**Calculated density and volume per atom for crystals of space group P-3m1 that contain oxygen**

We calculated the density and volume per atom of 10 crystals of space group P-3m1 that contain oxygen with PBE, using VASP 6.6.1. The table shows the results. The mean atomic mass in the table is not a calculated result but follows directly from the formula.

<table>
<tr><th>crystal</th><th>mean atomic mass (u)</th><th>density (g/cm³)</th><th>volume per atom (Å³)</th></tr>
<tr><td>Bi2Te2O</td><td>137.83</td><td>8.2</td><td>27.84</td></tr>
<tr><td>Sr3Al2O</td><td>55.47</td><td>3.5</td><td>25.96</td></tr>
<tr><td>Mg3Te2O</td><td>57.35</td><td>3.7</td><td>25.43</td></tr>
<tr><td>La2TaO2</td><td>98.15</td><td>7.5</td><td>21.65</td></tr>
<tr><td>MgTl2O2</td><td>93.01</td><td>8.1</td><td>19.01</td></tr>
<tr><td>InBiO2</td><td>88.95</td><td>8.0</td><td>18.35</td></tr>
<tr><td>KFeO2</td><td>31.74</td><td>4.1</td><td>12.99</td></tr>
<tr><td>Mg2CdO3</td><td>34.84</td><td>5.3</td><td>10.91</td></tr>
<tr><td>As2CO3</td><td>34.98</td><td>5.5</td><td>10.54</td></tr>
<tr><td>Li2AlO2</td><td>14.57</td><td>2.3</td><td>10.36</td></tr>
</table>

The volume per atom of Bi2Te2O, 27.84 Å³, is the largest value in the table, and that of Li2AlO2, 10.36 Å³, is the smallest. Crystals with a larger volume per atom mostly have a higher mean atomic mass as well. The tendency does not hold for Sr3Al2O and MgTl2O2. Although the volume per atom of Sr3Al2O is larger (25.96 Å³ against 19.01 Å³), its mean atomic mass is lower (55.47 u against 93.01 u).